For 6 crystals that contain iron, the table gives the maximum atomic spin moment and effective hole mass as calculated with PBE in GPAW. Structural relaxation was carried out beforehand with PBEsol.

```
crystal    structure  max. spin moment of an atom (μB)  hole mass (mₑ)
LaFeAs2O6        R3m                              3.92            1.08
AlFe3O6           R3                              3.65            1.31
InFe3O6           R3                              3.72            1.77
ScFeBi2O6         R3                              3.88            3.20
LaFeSb2O6         R3                              3.90            2.96
LiFeS2O8        C2/m                              4.01            1.74
```

The data show no clear connection between the effective hole mass and the maximum atomic spin moment. Among these crystals, ScFeBi2O6 has the largest effective hole mass, at 3.20 mₑ, and LaFeAs2O6 the smallest effective hole mass, at 1.08 mₑ.

Whether every crystal listed can be synthesized is not established by these calculations. Some are known only on paper.